Each row of the table is one of 6 point defects in crystals that contain vanadium. The density of states near the Fermi level and maximum atomic spin moment are given for each. The calculations used PBEsol and were run in VASP 6.6.1.

```json
[
  {"crystal": "Mg2VO4", "crystal structure": "spinel", "defect": "Sc-doped, cell of 28 atoms", "DOS within 0.4 eV of the Fermi level (states/eV per atom)": 0.28, "max. spin moment of an atom (μB)": 0.81},
  {"crystal": "NbV3O8", "crystal structure": "Pmm2", "defect": "12.5% N", "DOS within 0.4 eV of the Fermi level (states/eV per atom)": 0.35, "max. spin moment of an atom (μB)": 0.62},
  {"crystal": "Hf2TiVO8", "crystal structure": "P2/m", "defect": "V-on-Hf antisite, cell of 24 atoms", "DOS within 0.4 eV of the Fermi level (states/eV per atom)": 0.30, "max. spin moment of an atom (μB)": 1.05},
  {"crystal": "Ti5VO10", "crystal structure": "Amm2", "defect": "10% N", "DOS within 0.4 eV of the Fermi level (states/eV per atom)": 0.45, "max. spin moment of an atom (μB)": 1.91},
  {"crystal": "V2CO2", "crystal structure": "–", "defect": "Sc-doped, sheet, cell of 20 atoms", "DOS within 0.4 eV of the Fermi level (states/eV per atom)": 0.55, "max. spin moment of an atom (μB)": 0.52},
  {"crystal": "NbVO4", "crystal structure": "P2_1", "defect": "Nb vacancy, cell of 35 atoms", "DOS within 0.4 eV of the Fermi level (states/eV per atom)": 0.33, "max. spin moment of an atom (μB)": 1.51}
]
```

Now compare density of states near the Fermi level and maximum atomic spin moment. In this table there is no clear relation between them. Start with the extremes. Sc-doped V2CO2 has the highest density of states near the Fermi level in the table, at 0.55 states/eV per atom. Sc-doped Mg2VO4 has the lowest, at 0.28 states/eV per atom.